Calculated values of maximum atomic spin moment and maximum gap near the Fermi level across sodium vacancies in crystals that contain chlorine

The table below lists the maximum atomic spin moment and maximum gap near the Fermi level of 6 sodium vacancies in crystals that contain chlorine, calculated with PBEsol in GPAW 26.7.0.

\begin{tabular}{lrrrr}
\hline
crystal & crystal structure & defect & max. spin moment of an atom (μB) & max. gap near the Fermi level (eV) \\
\hline
Cs2NaCl3 & P-3m1 & Na vacancy, cell of 23 atoms & 0.1 & 4.7 \\
NaCl & rock salt & Na vacancy, cell of 53 atoms & 0.0 & 5.1 \\
Na6ICl5 & Cmmm & Na vacancy (site 1 of 4), cell of 23 atoms & 0.2 & 4.4 \\
Na2MnCl4 & Pbam & Na vacancy, cell of 27 atoms & 4.2 & 1.4 \\
NaClO4 & Cmcm & Na vacancy, cell of 35 atoms & 0.0 & 5.7 \\
K4Na4AsPCl2 & Pm & Na vacancy (next to 3 Cl and 1 P), cell of 23 atoms & 0.1 & 0.3 \\
\hline
\end{tabular}

The Na vacancy in NaClO4 tops the table for maximum gap near the Fermi level with 5.7 eV, while the Na vacancy in K4Na4AsPCl2 comes last with 0.3 eV. On the whole, the maximum gap near the Fermi level tends to fall as the maximum atomic spin moment rises. The Na vacancy in Na6ICl5 and the Na vacancy in K4Na4AsPCl2 go against this tendency. The Na vacancy in Na6ICl5 has the larger maximum atomic spin moment (0.2 μB against 0.1 μB), yet its maximum gap near the Fermi level is larger (4.4 eV against 0.3 eV).